Calculated formation energy and mean nearest-neighbour distance are tabulated for 9 crystals that contain titanium. Calculations were done with r2SCAN+rVV10 in the unnamed code.

<table>
<tr><th>crystal</th><th>formation energy (eV/atom)</th><th>mean nearest-neighbour distance (Å)</th></tr>
<tr><td>Ti2CO2 (I4/mmm)</td><td>-1.336</td><td>2.04</td></tr>
<tr><td>ZrTiPb2O6 (R3m)</td><td>-2.678</td><td>2.05</td></tr>
<tr><td>Li2TiWO6 (P4/m)</td><td>-2.601</td><td>1.98</td></tr>
<tr><td>HfTiCl8 (P2)</td><td>-2.034</td><td>2.31</td></tr>
<tr><td>TiTaTe2Se2 (P-6m2)</td><td>-0.784</td><td>2.69</td></tr>
<tr><td>HfTiSi2Ge2 (F222)</td><td>-0.454</td><td>2.62</td></tr>
<tr><td>ZrTi5N6 (C2/m)</td><td>-1.998</td><td>2.09</td></tr>
<tr><td>Ti2In5 (P4/mbm)</td><td>-0.257</td><td>2.96</td></tr>
<tr><td>ZrTiPb2O6 (Pmm2)</td><td>-2.675</td><td>2.03</td></tr>
</table>

- A larger mean nearest-neighbour distance mostly goes with a higher formation energy here.
- Against this trend, the formation energy of ZrTiPb2O6 (R3m) (-2.678 eV/atom) is lower than that of Li2TiWO6 (-2.601 eV/atom), even though the mean nearest-neighbour distance of ZrTiPb2O6 (R3m) (2.05 Å) is larger than that of Li2TiWO6 (1.98 Å).
- A close match in mean nearest-neighbour distance is found for Ti2CO2 and ZrTiPb2O6 (R3m), at 2.04 Å and 2.05 Å. In formation energy they are clearly apart, at -1.336 eV/atom and -2.678 eV/atom.
- The largest mean nearest-neighbour distance is found for Ti2In5 (2.96 Å), the smallest for Li2TiWO6 (1.98 Å).